The table lists the mean nearest-neighbour distance and surface energy of 9 films that contain sulfur. All values were calculated with MACE-MPA-0 in MACE 0.3.16.

| crystal | crystal structure | film | mean nearest-neighbour distance (Å) | surface energy (J/m²) |
|---|---|---|---|---|
| Al2CS(11-20) | R3m | 5.2 Å | 1.998 | 1.195 |
| FeAsS(010) | P2_1/c | 5.6 Å | 2.206 | 1.008 |
| Al2S3(0001) | R-3c | 10.9 Å | 2.360 | 0.091 |
| AgPS3(110) | C2/m | 11.3 Å | 2.135 | 0.040 |
| TeS3(111) | Im-3m | 4.8 Å | 2.563 | 0.040 |
| MgCdSeS(11-20) | P3m1 | 16.7 Å | 2.505 | 0.354 |
| BaS(11-20) | NiAs type | 6.6 Å | 3.075 | 0.618 |
| CeS(110) | rock salt | 11.9 Å | 2.814 | 1.088 |
| Cd3TeSeS(100) | Imm2 | 4.4 Å | 2.588 | 0.187 |

The table shows no clear relation between the surface energy and the mean nearest-neighbour distance. The mean nearest-neighbour distance ranges from 1.998 Å for Al2CS(11-20) to 3.075 Å for BaS(11-20).